For this exercise I calculated the minimum direct gaps of 15 crystals of two elements with LDA (VWN), running FLEUR MaX-R8.1, and collected the results in the table below. The crystal structures come from an earlier relaxation with PBEsol. The formula alone fixes the mean atomic mass, so this column does not depend on the calculations.

| crystal | structure | minimum direct gap (eV) | mean atomic mass (u) |
|---|---|---|---|
| MgO | rock salt | 4.67 | 20.2 |
| HfO2 | P4_2/nmc | 4.58 | 70.2 |
| ZrO2 | I4_1/amd | 4.07 | 41.1 |
| Be2C | antifluorite | 4.05 | 10.0 |
| HfO2 | P2_1/c | 3.99 | 70.2 |
| Li2O | Pn-3m | 3.18 | 10.0 |
| Ta2O5 | Cmmm | 2.71 | 63.1 |
| TiO2 | I4_1/amd | 2.38 | 26.6 |
| ZnO | rock salt | 2.32 | 40.7 |
| ZnTe | zinc blende | 1.10 | 96.5 |
| SnO2 | P4_2/nmc | 0.97 | 50.2 |
| In2O3 | Pbcn | 0.89 | 55.5 |
| YN | P6_3/mmc | 0.83 | 51.5 |
| ZnO | wurtzite | 0.76 | 40.7 |
| K2O | rutile | 0.57 | 31.4 |

The minimum direct gap ranges from 0.57 eV for K2O up to 4.67 eV for MgO. Among these crystals, knowing the mean atomic mass tells me little about the minimum direct gap. I split the table into the 3 crystals that contain zinc and the remaining ones. Their mean minimum direct gaps are 1.39 eV and 2.74 eV.